Crystals of space group Cm that contain arsenic: densities

I calculated the densities of 13 crystals of space group Cm that contain arsenic with r2SCAN+D4, using the unnamed plane-wave code, and collected the results in the table below. Unlike the other columns, the mean atomic mass needs no calculation beyond the formula.

```
crystal       density (g/cm³)  mean atomic mass (u)
Al2InBi2As               6.05                   110
In4SbAs3                 5.61                   101
Al2InSb2As               4.73                    81
GaIn2As2P                5.26                    80
Ga4SbAs3                 5.43                    78
Al5Ga3Sb4As4             4.47                    71
Al4SbAs3                 3.90                    57
AlGa3As2P2               4.37                    56
Al2InAsP2                3.73                    51
AlGaAsP                  3.94                    51
Al5Ga3As4P4              3.64                    48
Al6SbAs3P2               3.46                    48
Al5Ga3As4N4              4.41                    44
```

I find the highest density for Al2InBi2As (6.05 g/cm³) and the lowest density for Al6SbAs3P2 (3.46 g/cm³). As a rule, the mean atomic mass is higher where the density is higher, though not in every case.

Al5Ga3As4N4 has a higher density than Al2InAsP2 (4.41 g/cm³ against 3.73 g/cm³), yet its mean atomic mass is lower (44 u against 51 u). Al2InAsP2 has heavier atoms than Al5Ga3As4N4 and is still the less dense of the two. This follows from the volumes per atom, 22.672 Å³ for Al2InAsP2 and 16.457 Å³ for Al5Ga3As4N4: density is mean atomic mass over volume per atom, and the volume difference outweighs the mass difference. The density rises at each step along Al4SbAs3 3.90 g/cm³, Ga4SbAs3 5.43 g/cm³, In4SbAs3 5.61 g/cm³, where one element moves down its group.